Single layers: electron affinity and band gap

Given below: electron affinity and band gap of 8 single layers. All values were calculated with vdW-DF-cx, using Quantum ESPRESSO 7.5. Structural relaxation was done separately, with PBE.

| crystal | electron affinity (eV) | band gap (eV) |
|---|---|---|
| Hf2Se3S | 5.145 | 0.673 |
| ScSbTe2Se | 4.356 | 0.964 |
| HfSe2 | 5.045 | 0.651 |
| HfSeS | 5.230 | 0.693 |
| BiSbTe2Se | 4.609 | 0.707 |
| Hf2SeS3 | 5.200 | 0.951 |
| GeSe | 3.524 | 1.168 |
| HfS2 | 5.191 | 1.316 |

Of all entries, HfS2 has the largest band gap and HfSe2 the smallest: 1.316 eV and 0.651 eV. Sorting by band gap gives no clear order in the electron affinity.